## Computed volume per atom and minimum direct gap of selected crystals that contain lanthanum

The table lists the volume per atom and minimum direct gap of 9 crystals that contain lanthanum, calculated with PBE in SIESTA 5.4.2.

```
crystal           volume per atom (Å³)  minimum direct gap (eV)
La2Sn2O7 (Fd-3m)                 14.65                      2.4
CaLa2TiO6 (R-3)                  13.96                      3.3
SrLa4PbO8 (Amm2)                 18.12                      3.1
La2SeO2 (P-3m1)                  21.12                      2.8
La2MgTiO6 (R-3)                  12.49                      3.3
Ba2LaNbS6 (C2/m)                 27.36                      0.7
La2O3 (P6/mmm)                   23.40                      2.1
La2Se3 (P-3m1)                   30.54                      1.8
Ba2LaTaO6 (C2/m)                 16.55                      3.6
```

Among the listed crystals, volume per atom is largest for La2Se3 (30.54 Å³) and smallest for La2MgTiO6 (12.49 Å³). In most cases the minimum direct gap is smaller where the volume per atom is larger. Compared with La2Sn2O7, SrLa4PbO8 has a larger volume per atom (18.12 Å³ against 14.65 Å³), while its minimum direct gap is larger (3.1 eV against 2.4 eV).

Measured volumes are usually slightly smaller than those from PBE, which makes the computed densities slightly too low. Such calculations give no indication of whether every crystal here can be made. Some are hypothetical.